The table lists the mean nearest-neighbour distance, shear modulus and density of 8 crystals of four elements, calculated with MACE-MPA-0 in MACE 0.3.16.

\begin{tabular}{lrrrr}
\hline
crystal & structure & mean nearest-neighbour distance (Å) & shear modulus (GPa) & density (g/cm³) \\
\hline
TaNb2Co8Mo & R3m & 2.48 & 79.2 & 10.241 \\
HfCo2MoSi2 & Pmn2\_1 & 2.39 & 99.1 & 9.322 \\
Al2Ni12BiSb & Fmm2 & 2.52 & 56.1 & 9.155 \\
Hf2VRuO8 & Cmm2 & 2.00 & 78.6 & 7.496 \\
Mg2ZnCdO4 & C2 & 2.12 & 66.4 & 5.596 \\
AlGa7Sb3As5 & Cm & 2.52 & 27.7 & 5.037 \\
AlGa3Sb2P2 & Amm2 & 2.47 & 32.5 & 4.514 \\
Na2Li4MnCl8 & I4/mmm & 2.62 & 13.2 & 2.205 \\
\hline
\end{tabular}

Shear modulus ranges from 13.2 GPa for Na2Li4MnCl8 to 99.1 GPa for HfCo2MoSi2. Crystals with a higher density mostly have a higher shear modulus as well. TaNb2Co8Mo and HfCo2MoSi2 do not fit. The density is higher for TaNb2Co8Mo (10.241 g/cm³ against 9.322 g/cm³), while the shear modulus of TaNb2Co8Mo is lower (79.2 GPa against 99.1 GPa). The 3 crystals that contain antimony have a mean shear modulus of 38.8 GPa, the others one of 67.3 GPa. HfCo2MoSi2 and Al2Ni12BiSb have nearly the same density (9.322 g/cm³ and 9.155 g/cm³) but clearly different shear modulus (99.1 GPa and 56.1 GPa).